SIESTA calculations with PBE provided the volume per atom, density and effective electron mass of the 9 crystals of space group F-43m in the table.

```
crystal,volume per atom (Å³),density (g/cm³),electron mass (mₑ)
CaMgFeH6,8.496,2.742,0.9
NaLiSiH6,10.036,1.178,0.5
Mg4TiSiO8,10.369,3.445,1.0
BaZnFeH6,10.624,4.595,1.3
MgZnRh4O8,11.541,6.468,0.6
HfZn4SnO8,12.034,6.769,0.2
SiCO4,13.776,2.091,0.9
SrZrHfPbO6,14.491,7.569,0.4
BaZrSnPbO6,14.733,7.331,0.4
```

The density and the volume per atom tend to increase together across the table. Although BaZnFeH6 has a higher density than SiCO4 (4.595 g/cm³ and 2.091 g/cm³), its volume per atom of 10.624 Å³ is smaller than the 13.776 Å³ of SiCO4. A crystal's density follows from two quantities, the mean atomic mass and the volume per atom, as their ratio. Taking the mass in u and the volume in Å³, a factor of 1.6605 yields g/cm³.